### Point defects in crystals that contain arsenic: change in volume per atom and distance to the site's neighbours

Calculations with PBE+D3(BJ) in SIESTA provided the change in volume per atom and distance to the site's neighbours of 9 point defects in crystals that contain arsenic, which are summarized in the table below.

| crystal | crystal structure | defect | change in volume (%) | mean distance to neighbours (Å) |
|---|---|---|---|---|
| K2AgAs | Cmcm | 25% Sn | 4.40 | 2.72 |
| In2AsP | Cm | 16.7% Sn | 2.73 | 2.66 |
| AlGa2As3 | P3m1 | 4.17% Bi | 1.45 | 2.65 |
| In5Sb2As3 | R3m | 6.67% Pb | 1.40 | 2.83 |
| GaInAs2 | R3m | 25% Sn, +0.8% biaxial strain in the (0001) plane | 1.18 | 2.69 |
| Ga3As2P | Cm | S-doped, cell of 24 atoms | 0.67 | 2.49 |
| Ga3BiAs2 | Cm | 12.5% Ge | -0.01 | 2.45 |
| AlIn2Sb2As | P3m1 | 12.5% Cd | -0.79 | 2.69 |
| BiAsTe2Se | R3m | 25% P | -2.25 | 2.85 |

No clear connection between the change in volume per atom and the distance to the site's neighbours can be seen in these data. Of all entries, BiAsTe2Se with 25% P shows the smallest change in volume per atom, -2.25 %, and K2AgAs with 25% Sn the largest, 4.40 %.